### Crystals of space group R3: minimum direct gaps

In the following table, 7 crystals of space group R3 are compared by their minimum direct gaps. These values come from calculations with PBEsol+D3(BJ) in GPAW 26.7.0. The crystal structures used here had been relaxed beforehand with a different method, PBE. It should be said that the mean atomic mass is taken from the formula and not from the calculations.

```
crystal         mean atomic mass (u)  minimum direct gap (eV)
Ba3CaMg2B3O9F3                  35.0                    3.958
Ba3Mg2ZnB3O9F3                  36.2                    3.976
Ba3Mg2CdB3O9F3                  38.4                    3.524
AlGaIn2O6                       42.2                    2.034
Ba3Mg2HgB3O9F3                  42.6                    2.804
Ge3Sn3N8                        49.0                    0.460
AlGaIn2S6                       51.9                    0.738
```

As a rough trend, the minimum direct gap is smaller for crystals whose mean atomic mass is higher. Ba3Mg2ZnB3O9F3 departs from this tendency: its mean atomic mass is higher than that of Ba3CaMg2B3O9F3 (36.2 u against 35.0 u), yet its minimum direct gap is larger (3.976 eV against 3.958 eV).